# Density of states near the Fermi level, distance to the site's neighbours and change in volume per atom in point defects in crystals that contain silicon

The table lists the density of states near the Fermi level, distance to the site's neighbours and change in volume per atom of 12 point defects in crystals that contain silicon, calculated with PBEsol in GPAW 26.7.0.

| crystal | crystal structure | defect | DOS within 0.4 eV of the Fermi level (states/eV per atom) | mean distance to neighbours (Å) | change in volume (%) |
|---|---|---|---|---|---|
| PdPt3Si3Ge | Pm | 16.7% As, +1.5% biaxial strain in the (100) plane | 0.312 | 2.6736 | 1.187 |
| NiSi | Pmmn | 25% Al | 0.215 | 2.4025 | 1.605 |
| Si5Sn | P3m1 | Al-doped, cell of 36 atoms | 0.113 | 2.5702 | 0.270 |
| ZrSi | Pnma | 6.25% W | 0.340 | 2.6972 | -1.511 |
| Si7Sn | P3m1 | As-doped, cell of 32 atoms | 0.138 | 2.4316 | -1.412 |
| Si5Pb | P3m1 | Al-doped, cell of 24 atoms | 0.120 | 2.4112 | -2.127 |
| NbPdSi | Pnma | 25% Ni | 0.583 | 2.3477 | -2.595 |
| Si3GeC2 | I-4m2 | 10% N | 0.238 | 1.8911 | -1.527 |
| SiSn2Pb | Pmm2 | 25% In | 0.201 | 2.6991 | -1.728 |
| Ti4AlSi3 | I4/mmm | 6.25% Ta | 0.614 | 2.7474 | 0.425 |
| WSiGe | I4mm | 11.1% Sb | 0.208 | 2.7324 | 1.954 |
| BaAlSi | P-6m2 | 25% Ga | 0.547 | 2.5134 | 2.086 |

The change in volume per atom shows no systematic dependence on the density of states near the Fermi level among these crystals. The lowest density of states near the Fermi level in the table is that of Al-doped Si5Sn (0.113 states/eV per atom), and the highest density of states near the Fermi level is that of Ti4AlSi3 with 6.25% Ta (0.614 states/eV per atom). Averaged over the 3 crystals that contain tin, the density of states near the Fermi level is 0.151 states/eV per atom. For the remaining crystals, the mean is 0.353 states/eV per atom.